For 13 crystals of space group P-3m1, the density and volume per atom were calculated with r2SCAN, using VASP. The table collects the results. Unlike the other columns, the mean atomic mass comes from the chemical formula, not from the calculations.

```
crystal   mean atomic mass (u)  density (g/cm³)  volume per atom (Å³)
NaLiB2C2                    13              2.5                   8.5
CsKBr2                      83              3.3                  42.0
SrCaO2                      40              4.3                  15.5
KAgF2                       46              4.6                  16.6
Ba2SO                       81              5.2                  25.9
GeSn                        96              5.5                  29.0
BaMg2Bi2                   121              5.9                  34.2
Ga3Te2S                     83              6.1                  22.7
CdGe2Te3                   107              6.5                  27.2
Pr2O3                       66              7.2                  15.2
Ga3Ag2                      85              7.6                  18.7
CrMo2N3                     48              8.4                   9.4
HfNb2CN2                    67              9.8                  11.4
```

The volume per atom ranges from 8.5 Å³ for NaLiB2C2 to 42.0 Å³ for CsKBr2. The volume per atom and the mean atomic mass tend to rise together: a larger volume per atom usually comes with a higher mean atomic mass. Compare CsKBr2 with CdGe2Te3: a larger volume per atom for CsKBr2 (42.0 Å³ against 27.2 Å³) comes with a lower mean atomic mass (83 u against 107 u). The trend also fails for KAgF2 relative to HfNb2CN2. Although its volume per atom is larger (16.6 Å³ versus 11.4 Å³), KAgF2 has a mean atomic mass of 46 u, which is lower than the 67 u of HfNb2CN2.